The data set contains 9 films that contain barium. For each, the mean nearest-neighbour distance, minimum direct gap and surface energy were calculated with PBEsol, using GPAW 26.7.0.

| crystal | crystal structure | film | mean nearest-neighbour distance (Å) | minimum direct gap (eV) | surface energy (J/m²) |
|---|---|---|---|---|---|
| BaCu2S2(100) | I4/mmm | 3.9 Å | 2.3509 | 0.366 | 0.6 |
| BaSe(001) | rock salt | 9.8 Å | 3.2365 | 1.806 | 0.3 |
| BaCdPF(100) | P4/nmm | 4.3 Å | 2.5294 | 0.937 | 0.7 |
| BaSeS3(100) | P2_1/m | 10.9 Å | 2.3946 | 1.121 | 0.3 |
| BaGa2As2(010) | P2_1/c | 19.7 Å | 2.6148 | 0.886 | 0.8 |
| Ba2Li2CS(11-20) | P-6m2 | 6.2 Å | 2.3476 | 0.354 | 0.6 |
| BaCl2(010) | Pnma | 9.4 Å | 3.0129 | 5.035 | 0.3 |
| BaMoS4(001) | I4_1/a | 16.2 Å | 2.3456 | 1.062 | 0.2 |
| Ba5P4(001) | Pnma | 8.4 Å | 2.9172 | 0.915 | 0.4 |

Across the table, the surface energy mostly falls as the minimum direct gap rises, though not in every case. BaSe(001) and BaMoS4(001) run against the tendency: with a minimum direct gap of 1.806 eV against 1.062 eV, BaSe(001) has the larger minimum direct gap, whereas its surface energy, 0.3 J/m² against 0.2 J/m², is higher. BaCl2(010) shows the largest minimum direct gap in the set, 5.035 eV, while Ba2Li2CS(11-20) shows the smallest, 0.354 eV.